The table that follows reports the elastic constant C13, bulk modulus and formation energy of 15 crystals that contain palladium, each calculated with MACE-MPA-0 in MACE.

| crystal | C13 (GPa) | bulk modulus (GPa) | formation energy (eV/atom) |
|---|---|---|---|
| FeNi2Pd (P4/mmm) | 150 | 186 | −0.051 |
| NiPdGe (P-62m) | 135 | 147 | −0.334 |
| MnCoPd6 (P4/mmm) | 124 | 149 | −0.097 |
| Ni2Pd2SiGe (P-6m2) | 121 | 168 | −0.409 |
| Co5Pd3SiGe3 (P3m1) | 120 | 160 | −0.244 |
| Pd3PtSi4 (R3) | 110 | 122 | −0.420 |
| CoNiPd2 (P3m1) | 101 | 165 | 0.062 |
| FePd (WC type) | 99 | 166 | 0.003 |
| LuPdGe (P6_3mc) | 78 | 112 | −0.958 |
| LiMg2In2Pd3 (P-4m2) | 70 | 81 | −0.596 |
| In3Pd8Sb (P-6m2) | 69 | 121 | −0.480 |
| Co3Ag5PdSn3 (P3m1) | 66 | 93 | 0.102 |
| NiAuPdSn (P3m1) | 66 | 90 | −0.064 |
| MnCoPd (P3m1) | 65 | 126 | 0.101 |
| Lu4MgZnPd2 (R-3m) | 56 | 77 | −0.553 |

Among these crystals, FeNi2Pd has the highest bulk modulus at 186 GPa, while Lu4MgZnPd2 has the lowest at 77 GPa. The elastic constant C13 and the bulk modulus largely move together, so a higher elastic constant C13 mostly comes with a higher bulk modulus. The trend does not hold for NiPdGe and FePd. Although the elastic constant C13 of NiPdGe, 135 GPa, is higher than that of FePd, 99 GPa, its bulk modulus is lower, at 147 GPa against 166 GPa.